The table lists the elastic constant C33, Debye temperature and bulk modulus of 8 crystals that contain hafnium. All values were calculated with PET-MAD-S 1.6 in UPET 0.3.1.

```
crystal,structure,C33 (GPa),elastic Debye temperature (K),bulk modulus (GPa)
HfTiN2,P4/mmm,540.2,565.4,235.69
ZrHf2C2N,P3m1,415.1,552.7,227.36
ZrHfN2,P4/nmm,492.0,517.8,216.39
Hf4CN2,I4/mmm,373.5,460.1,191.16
HfAlN2F,P-6m2,646.6,456.9,191.64
HfS,WC type,310.0,410.3,147.40
Hf8C5,R-3m,296.1,407.6,139.33
HfMoSi,P3m1,247.8,308.8,144.57
```

The bulk modulus and the Debye temperature tend to rise together. There may be exceptions. An exception is HfAlN2F. Its bulk modulus of 191.64 GPa is higher than the 191.16 GPa of Hf4CN2. Its Debye temperature of 456.9 K is lower than the 460.1 K of Hf4CN2.